Formation energy, density and volume per atom of crystals that contain tellurium

This table gathers calculated values of formation energy, density and volume per atom for 10 crystals that contain tellurium. The calculations used PBE+D3 and were run in SIESTA 5.4.2. We list the mean atomic mass for reference. It follows from the formula. Not all of these crystals are known to be makeable, since calculations of this kind cannot show that, and some exist only on paper.

| crystal | formation energy (eV/atom) | mean atomic mass (u) | density (g/cm³) | volume per atom (Å³) |
|---|---|---|---|---|
| Li2Ag2TeSe (P4mm) | -0.5914 | 73 | 6.050 | 20.0 |
| Zn5Te4Se (R3m) | -0.3458 | 92 | 5.421 | 28.1 |
| MgZn2CdTe4 (P-4m2) | -0.4250 | 97 | 5.208 | 31.0 |
| ZnCdTe2 (P3m1) | -0.3081 | 108 | 5.607 | 32.1 |
| In2TeSe (R3m) | -0.4483 | 109 | 5.421 | 33.4 |
| Cd5Te4Se (R3m) | -0.3873 | 115 | 5.680 | 33.7 |
| MgZn2PbTe4 (P-4m2) | -0.3664 | 109 | 5.362 | 33.8 |
| Hg5Te4Se (R3m) | -0.1807 | 159 | 7.753 | 34.1 |
| Cd4Hg3Te6Se (Cm) | -0.2938 | 135 | 6.580 | 34.2 |
| Cd5Pb3Te8 (Cm) | -0.3263 | 138 | 6.543 | 35.0 |

Among these crystals, Cd5Pb3Te8 has the largest volume per atom (35.0 Å³) and Li2Ag2TeSe the smallest (20.0 Å³). As a general tendency, the volume per atom is larger in crystals whose mean atomic mass is higher. The trend does not hold for Cd5Te4Se and MgZn2PbTe4. Although Cd5Te4Se has the higher mean atomic mass (115 u versus 109 u), its volume per atom of 33.7 Å³ is smaller than the 33.8 Å³ of MgZn2PbTe4. The series Zn5Te4Se 28.1 Å³, Cd5Te4Se 33.7 Å³, Hg5Te4Se 34.1 Å³ shows a volume per atom that increases at every step down the group.